Crystals of space group P-6m2 that contain chlorine, calculated lattice parameter a and density of states near the Fermi level

For 10 crystals of space group P-6m2 that contain chlorine, lattice parameter a and density of states near the Fermi level were calculated with PBE+D3(BJ) using VASP. The results are tabulated below.

\begin{tabular}{lrr}
\hline
crystal & a (Å) & DOS within 0.2 eV of the Fermi level (states/eV per atom) \\
\hline
TaBi2SbCl2 & 3.3368 & 0.45 \\
LiVNCl & 2.9353 & 0.46 \\
VSbP2Cl2 & 3.5320 & 0.52 \\
BiSbAs2Cl2 & 3.3647 & 0.53 \\
NbSbAs2Cl2 & 3.2801 & 0.54 \\
NbFeAs2Cl2 & 3.0890 & 0.57 \\
ScNbP2Cl2 & 3.1125 & 0.58 \\
TaSbP2Cl2 & 3.6833 & 0.60 \\
YNbAs2Cl2 & 3.2007 & 0.74 \\
NbMoN2Cl2 & 3.0885 & 0.83 \\
\hline
\end{tabular}

In this set, the lattice parameter a does not follow the density of states near the Fermi level in any clear way. The 5 crystals that contain antimony have a mean lattice parameter a of 3.4394 Å, the others one of 3.0852 Å. TaSbP2Cl2 has the largest lattice parameter a in the table, 3.6833 Å. The smallest lattice parameter a, 2.9353 Å, belongs to LiVNCl.

These results say nothing about whether each crystal can be made, and some of them exist only as calculated structures.